# Worked example: lattice parameter b and density of states near the Fermi level of crystals of space group P2/m that contain tin

The table below lists the lattice parameter b and density of states near the Fermi level of 6 crystals of space group P2/m that contain tin, all calculated with PBEsol in the unnamed code.

| crystal | b (Å) | DOS within 0.2 eV of the Fermi level (states/eV per atom) |
|---|---|---|
| BeSnPb2Te4 | 4.3055 | 0.1 |
| ZnSnPb2Te4 | 4.3802 | 0.2 |
| HgSnPb2Te4 | 4.4477 | 0.3 |
| Ni2CuAgSn4 | 4.0202 | 0.4 |
| Ni2CuAuSn4 | 4.0549 | 0.4 |
| Ni2CuPdSn4 | 4.0184 | 0.5 |

- The lattice parameter b is largest for HgSnPb2Te4, at 4.4477 Å, and smallest for Ni2CuPdSn4, at 4.0184 Å.
- Crystals with a higher density of states near the Fermi level mostly have a smaller lattice parameter b, although this is a tendency rather than a strict rule.
- The tendency does not hold for HgSnPb2Te4 and BeSnPb2Te4. The density of states near the Fermi level of HgSnPb2Te4 is higher, 0.3 states/eV per atom against 0.1 states/eV per atom, but its lattice parameter b, 4.4477 Å, is larger than that of BeSnPb2Te4, 4.3055 Å.
- Split the table into the 3 crystals that contain lead and the rest. The mean lattice parameter b is 4.3778 Å in the first group and 4.0312 Å in the second.